### Computed values: Fermi velocity and elastic constant C12 of crystals of two elements

The table covers 12 crystals of two elements. Its columns give the Fermi velocity and elastic constant C12. Every value comes from a calculation with PBE in VASP 6.6.1.

```
crystal     structure  mean Fermi velocity (×10⁵ m/s)  C12 (GPa)
ErH2         fluorite                             0.5       41.9
MgTi        CsCl type                             2.0       66.3
Zr3Al      Cu3Au type                             3.2       75.7
TiRh3      Cu3Au type                             4.0      176.8
Ga2Co          P4/mmm                             5.0       43.0
YAg         CsCl type                             5.4       53.3
SrSi2       CdI2 type                             6.1       44.5
RhW            P4/mmm                             7.3       96.0
HfAs        rock salt                             8.1       33.2
LuSe        rock salt                             8.4       23.1
Ga2Au    antifluorite                            11.3       62.6
CdCu        CsCl type                            13.9       82.6
```

For TiRh3, the elastic constant C12 is 176.8 GPa. No other crystal here reaches that. At the other end stands LuSe, with 23.1 GPa. No clear trend links the Fermi velocity to the elastic constant C12 in these crystals.